## Crystals of space group Pmmn: calculated phonon-limited resistivity at 300 K, electron–phonon coupling constant and lattice parameter b

For 13 crystals of space group Pmmn, the phonon-limited resistivity at 300 K, electron–phonon coupling constant and lattice parameter b were calculated with PBEsol using the unnamed plane-wave code, and the values are given below.

| crystal | resistivity from phonons at 300 K (μΩ cm) | electron–phonon coupling λ | b (Å) |
|---|---|---|---|
| CuAg | 2.86 | 0.198 | 4.46 |
| AlAg | 6.39 | 0.246 | 3.88 |
| CuPt | 9.98 | 0.275 | 3.76 |
| Hf2CN | 10.54 | 0.348 | 4.55 |
| Zr2CN | 12.25 | 0.377 | 4.60 |
| CuIr | 17.22 | 0.383 | 3.74 |
| Ti2CN | 13.05 | 0.384 | 4.24 |
| Ti3Si | 65.81 | 0.400 | 5.35 |
| CuRh | 18.63 | 0.406 | 3.67 |
| Ti3Al | 85.75 | 0.481 | 5.56 |
| ZrNbC2 | 23.29 | 0.658 | 4.56 |
| Ti3Sn | 114.30 | 0.718 | 5.66 |
| AlSb | 31.22 | 1.259 | 3.85 |

The highest phonon-limited resistivity at 300 K in the table is found for Ti3Sn (114.30 μΩ cm), the lowest for CuAg (2.86 μΩ cm). A tendency is seen for the electron–phonon coupling constant to rise with the phonon-limited resistivity at 300 K: a higher phonon-limited resistivity at 300 K mostly goes with a larger electron–phonon coupling constant. One exception is given by Ti3Si, whose phonon-limited resistivity at 300 K (65.81 μΩ cm) is higher than that of ZrNbC2 (23.29 μΩ cm) while its electron–phonon coupling constant (0.400) is smaller than that of ZrNbC2 (0.658). A deviation of the same kind is observed for Ti3Al relative to AlSb. The phonon-limited resistivity at 300 K of Ti3Al is higher, at 85.75 μΩ cm against 31.22 μΩ cm, but a smaller electron–phonon coupling constant is obtained for it (0.481 against 1.259). The phonon-limited resistivity at 300 K is seen to fall at every step of the series Ti2CN 13.05 μΩ cm, Zr2CN 12.25 μΩ cm, Hf2CN 10.54 μΩ cm, in which a single element is replaced by the next one down its group.